**Table of volume per atom, formation energy and net spin moment per atom for crystals of four elements**

For 15 crystals of four elements, the volume per atom, formation energy and net spin moment per atom were calculated with PBE, using the unnamed plane-wave code, and the results are collected in the following table.

| crystal | volume per atom (Å³) | formation energy (eV/atom) | net moment per atom (μB) |
|---|---|---|---|
| ZnFeNiO4 (Imma) | 10.1 | -1.164 | 0.000 |
| BaRu2SnO6 (Imm2) | 12.9 | -1.316 | 0.225 |
| TiVP4O14 (P1) | 13.4 | -2.328 | 0.050 |
| Ti4CrFe2Ir (R3m) | 13.7 | -0.470 | 0.047 |
| AlCuSb4O12 (P2/m) | 11.8 | -1.329 | 0.010 |
| AlRuBi2O6 (I4/m) | 11.8 | -1.383 | 0.107 |
| MnFe4Co2Pt (P4/mmm) | 12.3 | -0.005 | 2.109 |
| Fe4NiPd3Pt4 (P1) | 14.2 | -0.131 | 1.259 |
| HfTi2RuO8 (P2) | 12.4 | -2.532 | 0.167 |
| La4CoPdO8 (C2/m) | 15.1 | -2.475 | 0.156 |
| SrCa2Ni3O6 (Cmmm) | 12.1 | -1.788 | 0.105 |
| LaMn2Ir2As12 (C2/m) | 18.3 | -0.456 | 0.058 |
| In6CoCu2Pd3 (P2/m) | 19.8 | -0.244 | 0.042 |
| SrRu2PbO6 (P4mm) | 12.6 | -1.325 | 0.317 |
| Sr2TiRuO6 (P4/mmm) | 12.2 | -2.462 | 0.071 |

For this set, the net spin moment per atom and the volume per atom appear to be unrelated. For the 4 crystals that contain iron, the net spin moment per atom averages 0.854 μB, against 0.119 μB for the other crystals. The net spin moment per atom ranges from 0.000 μB for ZnFeNiO4 to 2.109 μB for MnFe4Co2Pt.